This table reports the ionisation energy, electron affinity and minimum direct gap of 11 films that contain mercury, calculated with HSEsol using VASP 6.6.1. Prior to computing the properties, each structure was relaxed with PBEsol.

| crystal | crystal structure | film | ionisation energy (eV) | electron affinity (eV) | minimum direct gap (eV) |
|---|---|---|---|---|---|
| Cd3Hg2Ge5N10(11-20) | – | 8 Å, Hg at the surface | 6.0 | 5.101 | 0.92 |
| Hg2TeSe(110) | Pmc2_1 | 11.6 Å | 5.6 | 4.661 | 0.92 |
| Zn3Hg3Se4S2(100) | – | 11 Å, S at the surface | 6.3 | 4.487 | 1.77 |
| HgTe(110) | zinc blende | 11.5 Å | 5.3 | 4.346 | 0.95 |
| Hg5Te4Se(010) | Cm | 9.1 Å | 5.5 | 4.266 | 1.22 |
| CdHgSeS(11-20) | R3m | 6.4 Å | 6.2 | 4.220 | 1.96 |
| ZnHgS2(11-20) | P3m1 | 7.9 Å | 6.6 | 4.106 | 2.48 |
| ZnHgSeS(11-20) | P3m1 | 6.0 Å | 6.4 | 3.917 | 2.47 |
| Hg2SeS(11-20) | P3m1 | 4.3 Å | 6.1 | 3.836 | 2.29 |
| HgCdTe2(100) | Pmn2_1 | 6.9 Å | 5.8 | 3.704 | 2.11 |
| ZnHg2Te2Se(100) | Imm2 | 4.4 Å | 5.6 | 3.605 | 2.01 |

There is a general tendency for the electron affinity to be smaller where the minimum direct gap is larger. An exception is ZnHgS2(11-20): its minimum direct gap (2.48 eV) is larger than that of ZnHg2Te2Se(100) (2.01 eV), yet its electron affinity, 4.106 eV, is larger than that of ZnHg2Te2Se(100) (3.605 eV). Averaged over the 5 entries that contain sulfur, the minimum direct gap is 2.19 eV, whereas the remaining crystals average 1.35 eV.